### Shear modulus and longitudinal speed of sound of crystals of three elements

Below are shear modulus and longitudinal speed of sound of 11 crystals of three elements, calculated with SevenNet-0 using SevenNet 0.13.0.

```
crystal    structure  shear modulus (GPa)  longitudinal speed of sound (km/s)
Sc4GaN5         Immm                  113                                 8.7
NiPt2Ru       P4/mmm                   75                                 4.6
CaTa2O6     P4_2/mnm                   70                                 6.1
W3Mo2Si10       C2/m                   60                                 6.0
Sc2SnO5         Cmcm                   56                                 7.2
ScInO3          C2/m                   31                                 5.8
Li3AgO3     P4_2/mnm                   31                                 5.3
KYF4            R-3m                   26                                 5.0
GePb3Se4      P4/mmm                   23                                 3.2
In6P5N          C222                   23                                 4.3
TiSiO4        C222_1                   22                                 4.7
```

At the top of the range in shear modulus stands Sc4GaN5 with 113 GPa. At the bottom stands TiSiO4 with 22 GPa. As a rule, the entries with a higher longitudinal speed of sound are also those with a higher shear modulus.

The trend does not hold for ScInO3 and NiPt2Ru. Although the longitudinal speed of sound of ScInO3 is higher (5.8 km/s versus 4.6 km/s), its shear modulus is lower (31 GPa versus 75 GPa). The mean shear modulus is 67 GPa among the 3 crystals that contain scandium and 41 GPa among the others.